## Calculated mean nearest-neighbour distance and surface energy for films with (0001) faces

Calculations with SevenNet-l3i5 in SevenNet give the mean nearest-neighbour distance and surface energy of the 15 films with (0001) faces shown in the table.

| crystal | crystal structure | film | mean nearest-neighbour distance (Å) | surface energy (J/m²) |
|---|---|---|---|---|
| WSiGe(0001) | P3_212 | 11.1 Å | 2.54 | 1.243 |
| Cu3Sn(0001) | P6_3/mmc | 8.5 Å | 2.62 | 0.893 |
| SiO2(0001) | P3_121 | 9.1 Å | 1.60 | 2.191 |
| Ta2Co9Mo(0001) | R-3m | 18.4 Å | 2.48 | 2.162 |
| TaGe2(0001) | P6_222 | 9.0 Å | 2.69 | 1.327 |
| V2Mn(0001) | CdI2 type | 7.8 Å | 2.47 | 3.047 |
| Nd(0001) | P6_3/mmc | 8.9 Å | 3.63 | 0.436 |
| TaCo3(0001) | R-3m | 4.1 Å | 2.44 | 1.996 |
| NiPt2(0001) | CdI2 type | 19.4 Å | 2.61 | 1.133 |
| Mg3Au(0001) | P6_3/mmc | 12.7 Å | 2.77 | 0.634 |
| MgAl2(0001) | CdI2 type | 7.2 Å | 2.99 | 0.888 |
| GaFe3(0001) | P6_3/mmc | 4.1 Å | 2.49 | 1.490 |
| TlMo3Te3(0001) | P6_3/m | 11.5 Å | 2.85 | 0.565 |
| TaSi2(0001) | P6_222 | 4.4 Å | 2.64 | 1.601 |
| CrSi2(0001) | P6_222 | 6.3 Å | 2.47 | 1.472 |

The largest mean nearest-neighbour distance in the table belongs to Nd(0001), with 3.63 Å. The smallest belongs to SiO2(0001), with 1.60 Å. As a rule, though not without exception, a crystal with a larger mean nearest-neighbour distance has a lower surface energy.

The trend does not hold for every pair. TaSi2(0001) has the larger mean nearest-neighbour distance (2.64 Å against 2.54 Å), yet its surface energy is higher than that of WSiGe(0001) (1.601 J/m² against 1.243 J/m²). With mean nearest-neighbour distance values of 2.47 Å and 2.44 Å, V2Mn(0001) and TaCo3(0001) are almost equal in this respect. Their surface energies, 3.047 J/m² and 1.996 J/m², differ clearly.